Listed here are 17 crystals of two elements together with their minimum direct gaps. The calculations used PBE0@PBE as implemented in GPAW 26.7.0. Before these calculations, all structures had been relaxed with PBEsol. The mean atomic mass is not a calculated result. It follows from the formula.

```
crystal  structure  minimum direct gap (eV)  mean atomic mass (u)
BaSe     rock salt                    3.673                 108.2
ZrO2        P2_1/c                    6.369                  41.1
NaH      rock salt                    6.515                  12.0
NbO2        I4_1/a                    1.892                  41.6
PbCl2     fluorite                    5.947                  92.7
Y2O3          C2/m                    6.779                  45.2
KI       rock salt                    5.731                  83.0
SiO2        P6_422                    8.415                  20.0
LiCl      wurtzite                    8.087                  21.2
KO        P6_3/mmc                    5.107                  27.5
AlF3          R-3c                   11.064                  21.0
Si5Sn        I-4m2                    1.463                  43.2
ZnTe        P6_3mc                    2.962                  96.5
In2Se3        P6_1                    2.517                  93.3
Mg3Sb2       P-3m1                    2.374                  63.3
SiO2        Pna2_1                    8.294                  20.0
SiO2      P4_32_12                    8.173                  20.0
```

Minimum direct gap ranges from 1.463 eV for Si5Sn up to 11.064 eV for AlF3. Crystals with a larger minimum direct gap mostly have a lower mean atomic mass. Compare BaSe with Si5Sn. BaSe has the larger minimum direct gap, 3.673 eV against 1.463 eV, and still its mean atomic mass of 108.2 u is higher than the 43.2 u of Si5Sn.